This table collects calculated lattice parameter a and density for 15 crystals with the bcc structure. The calculations used revPBE+D4 and were carried out in VASP.

<table>
<tr><th>crystal</th><th>a (Å)</th><th>density (g/cm³)</th></tr>
<tr><td>Pd</td><td>3.11</td><td>11.80</td></tr>
<tr><td>Au</td><td>3.26</td><td>18.94</td></tr>
<tr><td>Rb</td><td>5.72</td><td>1.52</td></tr>
<tr><td>Ag</td><td>3.24</td><td>10.52</td></tr>
<tr><td>V</td><td>2.98</td><td>6.38</td></tr>
<tr><td>Ti</td><td>3.25</td><td>4.65</td></tr>
<tr><td>Fe</td><td>2.81</td><td>8.38</td></tr>
<tr><td>Pt</td><td>3.12</td><td>21.27</td></tr>
<tr><td>Mo</td><td>3.13</td><td>10.35</td></tr>
<tr><td>Hf</td><td>3.55</td><td>13.30</td></tr>
<tr><td>Bi</td><td>3.92</td><td>11.56</td></tr>
<tr><td>Pb</td><td>3.93</td><td>11.36</td></tr>
<tr><td>Li</td><td>3.45</td><td>0.56</td></tr>
<tr><td>Sn</td><td>3.74</td><td>7.55</td></tr>
<tr><td>Zn</td><td>3.08</td><td>7.43</td></tr>
</table>

At 5.72 Å, the lattice parameter a of Rb is the largest in the set. The lattice parameter a of Fe, 2.81 Å, is the smallest. The data give no clear connection between lattice parameter a and density. For Pt and Zn, the lattice parameter a hardly differs (3.12 Å against 3.08 Å), whereas the density differs markedly (21.27 g/cm³ against 7.43 g/cm³).